## Crystals of space group P4mm: bulk modulus and elastic constant C44

The table lists bulk modulus and elastic constant C44 for 15 crystals of space group P4mm, calculated with MACE-MPA-0 in MACE.

```
crystal      bulk modulus (GPa)  C44 (GPa)
Ba2TiPbO6                106.57       61.2
Zr2Ti2SiGe               117.46       56.5
Al5Ni2IrRu2              193.85      111.2
CoBiSO2                   64.58       12.8
MnNi3Pt3Ru               223.22      121.5
MnFe7Ni5Pt               174.47      114.8
K2Ca2BiAs                 23.21        9.4
SrNbRu2Si2                90.76       20.0
ScVMnCo                  132.03       38.5
Nb5Co11                  208.64      107.2
TaAl3Ru2                 192.38      111.5
MnFe7Ni5Ir               180.22      121.5
Co3Ni3Cu2                181.89      122.2
TiTaNbNi9                191.50       81.2
AlCdCoRu                 122.72       89.9
```

In most cases, the bulk modulus increases as the elastic constant C44 does. One exception is MnFe7Ni5Ir compared with Nb5Co11: its elastic constant C44 is higher (121.5 GPa against 107.2 GPa), but its bulk modulus is lower (180.22 GPa against 208.64 GPa).